## Table of elastic constant C12, mean nearest-neighbour distance and elastic constant C44 for crystals that contain zirconium

Calculated elastic constant C12, mean nearest-neighbour distance and elastic constant C44 are given for 13 crystals that contain zirconium. The calculations used r2SCAN and were run in VASP. The mean atomic mass requires no calculation beyond the formula of each crystal.

\begin{tabular}{lrrrrr}
\hline
crystal & structure & C12 (GPa) & mean nearest-neighbour distance (Å) & mean atomic mass (u) & C44 (GPa) \\
\hline
Zr2SiN4 & spinel & 146 & 1.937 & 38 & 142.52 \\
SrZrO3 & cubic perovskite & 78 & 2.247 & 45 & 79.67 \\
KLaZr2O6 & P4/mmm & 72 & 2.226 & 46 & 71.92 \\
Zr3VC4 & Pm-3m & 114 & 2.299 & 47 & 168.55 \\
BaSrZr2O6 & P4/mmm & 83 & 2.253 & 50 & 82.77 \\
ZrSiS & P4/nmm & 71 & 2.611 & 50 & 91.36 \\
Ba2ZrTiO6 & Fm-3m & 100 & 2.183 & 51 & 105.99 \\
Zr2BC & P4/mmm & 140 & 2.400 & 51 & 109.47 \\
Zr4CN3 & Pm-3m & 117 & 2.309 & 52 & 142.81 \\
Zr2CO & P4/mmm & 200 & 2.316 & 53 & 111.13 \\
Rb2ZrCl6 & Fm-3m & 11 & 2.723 & 53 & 9.66 \\
Zr3Ga & Cu3Au type & 80 & 3.071 & 86 & 75.94 \\
ZrNiSn & half-Heusler & 70 & 2.648 & 90 & 73.33 \\
\hline
\end{tabular}

In general, the elastic constant C44 is higher where the elastic constant C12 is higher. The relation is a tendency, not a rule. A counterexample is Zr2CO against Zr3VC4: its elastic constant C12 is higher (200 GPa against 114 GPa), but its elastic constant C44 of 111.13 GPa is lower than the 168.55 GPa of Zr3VC4. Splitting the table by whether the crystals contain carbon gives mean elastic constants C44 of 132.99 GPa for those 4 crystals and 81.46 GPa for the others. In this table the elastic constant C44 is highest for Zr3VC4 and lowest for Rb2ZrCl6, with values of 168.55 GPa and 9.66 GPa.